Table: volume per atom and band gap for crystals of three elements

Below are the volume per atom and band gap of 8 crystals of three elements. None of these numbers comes from experiment. They were all calculated in GPAW at the PBE level.

| crystal | structure | volume per atom (Å³) | band gap (eV) |
|---|---|---|---|
| CsMnI3 | P6_3/mmc | 42.285 | 1.86 |
| YAgSe2 | P3m1 | 28.222 | 0.85 |
| Si5GeSn4 | Cm | 26.326 | 0.00 |
| Cu2IBr | Pmc2_1 | 26.090 | 0.76 |
| ZrCoSb | half-Heusler | 18.823 | 1.07 |
| Si12SnC3 | P3m1 | 17.173 | 0.00 |
| Ta3NbP4 | Pmmm | 16.280 | 0.00 |
| Cu9AuSn2 | P3m1 | 15.276 | 0.00 |

There is a trend here. As the volume per atom goes up, the band gap tends to go up too. Expect some exceptions. Here is a case that breaks the rule. Si5GeSn4 has a volume per atom of 26.326 Å³, ZrCoSb one of 18.823 Å³. So the volume per atom is larger for Si5GeSn4. Its band gap is 0.00 eV, though, and that is smaller than 1.07 eV for ZrCoSb.